### Crystals of space group I-42m that contain oxygen: band gap, effective electron mass and formation energy

For 9 crystals of space group I-42m that contain oxygen, I calculated the band gap, effective electron mass and formation energy with PBEsol, using Quantum ESPRESSO. The values are collected below. For clarity, the mean atomic mass is derived from the formula and is not a calculated result.

| crystal | band gap (eV) | mean atomic mass (u) | electron mass (mₑ) | formation energy (eV/atom) |
|---|---|---|---|---|
| CaAg2GeO4 | 0.4 | 49.1 | 0.225 | -1.40 |
| Zr3HfO8 | 4.1 | 48.3 | 0.789 | -3.55 |
| SrCaSn2O6 | 2.1 | 46.1 | 0.297 | -2.31 |
| KLaZr2O6 | 3.7 | 45.6 | 3.197 | -3.27 |
| BaCaZr2O6 | 3.7 | 45.6 | 0.992 | -3.35 |
| SrHfAl2O6 | 3.3 | 41.6 | 1.127 | -3.13 |
| NaLaGe2O6 | 1.4 | 40.3 | 0.344 | -2.21 |
| LaScAl2O6 | 3.1 | 33.4 | 1.316 | -3.29 |
| Na3NbO8 | 2.8 | 24.2 | 2.179 | -1.39 |

Crystals with a higher formation energy tend to have a smaller band gap, although the trend is not strict. This does not hold for Na3NbO8 and NaLaGe2O6. Although the formation energy of Na3NbO8 is higher (-1.39 eV/atom compared with -2.21 eV/atom), its band gap is larger (2.8 eV compared with 1.4 eV). With formation energies of -1.40 eV/atom and -1.39 eV/atom, CaAg2GeO4 and Na3NbO8 hardly differ in this respect, whereas their band gaps of 0.4 eV and 2.8 eV do. The largest band gap in the table belongs to Zr3HfO8 (4.1 eV), and the smallest to CaAg2GeO4 (0.4 eV).